**Computed volume per atom and density of selected crystals of two elements**

The table below lists the volume per atom and density of 10 crystals of two elements, as calculated with PBE in VASP. No calculation enters the mean atomic mass, which is determined by the formula of each crystal.

| crystal | volume per atom (Å³) | mean atomic mass (u) | density (g/cm³) |
|---|---|---|---|
| GaIr4 (I-43m) | 17.40 | 167.7 | 16.01 |
| TlGe (P4/nmm) | 28.26 | 138.5 | 8.14 |
| CuOs (Fd-3m) | 13.42 | 126.9 | 15.70 |
| BaSn2 (P-3m1) | 36.73 | 124.9 | 5.65 |
| ZrMo2 (cubic Laves) | 18.40 | 94.4 | 8.52 |
| Cd4S3 (P3m1) | 26.63 | 78.0 | 4.86 |
| Na4Bi (Im-3m) | 40.73 | 60.2 | 2.45 |
| ZrS2 (Imma) | 21.18 | 51.8 | 4.06 |
| Co4F (Pm-3m) | 12.23 | 50.9 | 6.92 |
| KLi4 (P6/mmm) | 28.93 | 13.4 | 0.77 |

The volume per atom ranges from 12.23 Å³ for Co4F to 40.73 Å³ for Na4Bi. Taken as a whole, the data suggest that a larger volume per atom is usually accompanied by a lower density. GaIr4 and Co4F illustrate that the relation is not strict: GaIr4 has the larger volume per atom of the two (17.40 Å³ against 12.23 Å³), yet the higher density (16.01 g/cm³ against 6.92 g/cm³). GaIr4 takes up more volume per atom than Co4F and is nevertheless denser. The explanation lies in the heavier atoms of GaIr4, with a mean atomic mass of 167.7 u compared with 50.9 u.